The table lists the densities of states near the Fermi level of 8 crystals that contain cobalt, calculated with LDA in VASP 6.6.1. The structures used here come from an earlier relaxation with PBEsol. The mean atomic mass follows from the formula of each crystal and therefore does not depend on the calculations.

| crystal | structure | DOS within 0.2 eV of the Fermi level (states/eV per atom) | mean atomic mass (u) |
|---|---|---|---|
| CoSi2 | fluorite | 0.342 | 38 |
| TiAlCo2 | P4/mmm | 0.690 | 48 |
| Cd2Co3Ni3N2 | P4mm | 0.753 | 61 |
| Ti3AlCo4 | Im-3m | 1.111 | 51 |
| NbCoCu | Imma | 1.318 | 72 |
| MnCoPd3Pt3 | P-4m2 | 1.377 | 127 |
| TaCo4Mo | F-43m | 1.729 | 85 |
| FeCo | R-3m | 1.897 | 57 |

With some exceptions, the crystals with higher densities of states near the Fermi level are also those with higher mean atomic masses. Compare FeCo (density of states near the Fermi level 1.897 states/eV per atom, mean atomic mass 57 u) with NbCoCu (density of states near the Fermi level 1.318 states/eV per atom, mean atomic mass 72 u). The density of states near the Fermi level is higher for FeCo, but the mean atomic mass is lower, contrary to the tendency. The density of states near the Fermi level is highest for FeCo (1.897 states/eV per atom) and lowest for CoSi2 (0.342 states/eV per atom).